**Calculated effective electron mass, mean nearest-neighbour distance, band gap and effective hole mass for sheets that contain selenium**

The table below lists effective electron mass, mean nearest-neighbour distance, band gap and effective hole mass for 7 sheets that contain selenium. All values are calculated, using r2SCAN+rVV10 in VASP 6.6.1.

| crystal | form | electron mass (mₑ) | mean nearest-neighbour distance (Å) | band gap (eV) | hole mass (mₑ) |
|---|---|---|---|---|---|
| SiSeS | 2 layers | 0.257 | 2.3712 | 0.794 | 0.40 |
| Al3In3Te2Se4 | single layer | 0.288 | 2.5294 | 1.921 | 0.28 |
| AlGa2In3Te2Se4 | single layer | 0.215 | 2.5415 | 1.787 | 0.27 |
| Ga3In3Te2Se4 | single layer | 0.203 | 2.5418 | 1.832 | 0.29 |
| GeSn2Se3S3 | 2 layers | 0.346 | 2.5449 | 0.693 | 0.52 |
| SnSeS | 2 layers | 0.342 | 2.6258 | 1.107 | 0.41 |
| InSe | single layer | 0.195 | 2.6445 | 2.051 | 4.10 |

For mean nearest-neighbour distance, InSe is at the top with 2.6445 Å. SiSeS is at the bottom with 2.3712 Å. There is a rough trend. A larger effective hole mass mostly comes with a larger mean nearest-neighbour distance. SiSeS and AlGa2In3Te2Se4 go against this. SiSeS has the larger effective hole mass of the two (0.40 mₑ against 0.27 mₑ), but its mean nearest-neighbour distance is smaller: 2.3712 Å against 2.5415 Å.